# Maximum atomic spin moment and maximum gap near the Fermi level: point defects in crystals that contain oxygen

This table holds calculated maximum atomic spin moment and maximum gap near the Fermi level for 10 point defects in crystals that contain oxygen. The method is PBEsol, and the program is VASP.

```
crystal     crystal structure                                            defect  max. spin moment of an atom (μB)  max. gap near the Fermi level (eV)
MnSi2O5                  C2/c                        Al-doped, cell of 32 atoms                               4.4                                1.40
TiNiO3                    R-3                      Ni vacancy, cell of 39 atoms                               1.4                                0.51
LiBrO4                      –                  S-doped, sheet, cell of 24 atoms                               0.2                                3.06
Ti3GeO8                  C222                                           4.17% N                               0.5                                1.53
LiLa4AuO8                Cmmm        La vacancy (site 2 of 2), cell of 27 atoms                               0.4                                1.56
BaTiO3                   Pmm2  5.56% C, +1.5% biaxial strain in the (100) plane                               0.7                                0.87
SiO2                   P3_221                                          16.7% Sb                               0.2                                2.72
NiSb2O4              P4_2/mbc                      Ni vacancy, cell of 27 atoms                               1.5                                0.33
ZrHfO4                  P-4m2                                             25% Y                               0.1                                4.20
Ba3ZrTi2O9               Cmm2                         N-doped, cell of 30 atoms                               0.5                                1.16
```

Crystals with a larger maximum atomic spin moment mostly have a smaller maximum gap near the Fermi level. Al-doped MnSi2O5 and the Ni vacancy in TiNiO3 go against this. Al-doped MnSi2O5 has the larger maximum atomic spin moment, 4.4 μB to 1.4 μB, while its maximum gap near the Fermi level of 1.40 eV is larger than the 0.51 eV of the Ni vacancy in TiNiO3.